Computed band gap, surface energy and mean nearest-neighbour distance for films with (100) faces that contain sulfur

Calculations with r2SCAN in VASP 6.6.1 gave the band gap, surface energy and mean nearest-neighbour distance of 10 films with (100) faces that contain sulfur, which are listed in the table.

| crystal | crystal structure | film | band gap (eV) | surface energy (J/m²) | mean nearest-neighbour distance (Å) |
|---|---|---|---|---|---|
| Cs2S3(100) | Cmc2_1 | 15.1 Å | 1.76 | 0.20 | 2.6258 |
| Cd5SeS4(100) | Imm2 | 6.2 Å | 2.09 | 0.47 | 2.5035 |
| Zn5SeS4(100) | Imm2 | 5.7 Å | 2.77 | 0.55 | 2.2883 |
| BPS4(100) | I-4 | 13.2 Å | 2.42 | 0.65 | 1.9402 |
| Cd5Se4S(100) | Immm | 5.9 Å | 0.00 | 0.75 | 2.7501 |
| Mg2SeS(100) | Pmmn | 9.4 Å | 1.68 | 0.95 | 2.5367 |
| ZrS2(100) | Pca2_1 | 9.6 Å | 1.50 | 1.03 | 2.4675 |
| ZrSiS(100) | P4/nmm | 3.5 Å | 0.00 | 1.09 | 2.4356 |
| Pd4S(100) | P-42_1c | 7.7 Å | 0.00 | 1.36 | 2.2847 |
| OsS2(100) | Pnnm | 18.0 Å | 0.00 | 2.22 | 2.2786 |

Crystals with a larger band gap mostly had a lower surface energy. Zn5SeS4(100) (band gap 2.77 eV, surface energy 0.55 J/m²) and Cs2S3(100) (band gap 1.76 eV, surface energy 0.20 J/m²) did not fit: the crystal with the larger band gap had the higher surface energy.